**Crystals that contain hafnium: computed volume per atom and density**

For 11 crystals that contain hafnium, the volume per atom and density were calculated with PBEsol using VASP 6.6.1. The values are given below.

```
crystal,structure,volume per atom (Å³),density (g/cm³)
Zr2HfTiO8,Imm2,12.03,6.17
Zr3HfSe8,Pmm2,23.18,6.47
SrMgHfPbO6,Pmm2,14.54,6.78
Zr2HfSe6,P-3m1,22.63,6.80
ZrHfSnPb3O9,Cm,14.14,9.04
Hf2TiO6,Immm,10.09,9.16
ZrHfNi8As4,Cmmm,12.92,9.54
Zr2Hf2WC5,R-3m,11.94,10.89
ZrHf2CN2,Immm,11.79,11.46
HfMoN2,Pnnm,10.70,11.74
Hf3TiN4,P2_1/m,10.89,12.18
```

A larger volume per atom mostly goes together with a lower density in this table. A counterexample is given by Zr2HfSe6 and Zr2HfTiO8. Although Zr2HfSe6 has the larger volume per atom (22.63 Å³ against 12.03 Å³), a higher density is obtained for it (6.80 g/cm³ against 6.17 g/cm³). Density is mean atomic mass divided by volume per atom. Zr2HfSe6 has the larger volume per atom, but its atoms are heavier on average (93 u compared with 45 u for Zr2HfTiO8), and this is why Zr2HfSe6 ends up the denser of the two. The mean density is 11.79 g/cm³ for the 3 crystals that contain nitrogen and 8.11 g/cm³ for all others in the table. Similar volume per atom does not mean similar density here: Zr2HfTiO8 and Zr2Hf2WC5 are at 12.03 Å³ and 11.94 Å³ in volume per atom, but at 6.17 g/cm³ and 10.89 g/cm³ in density.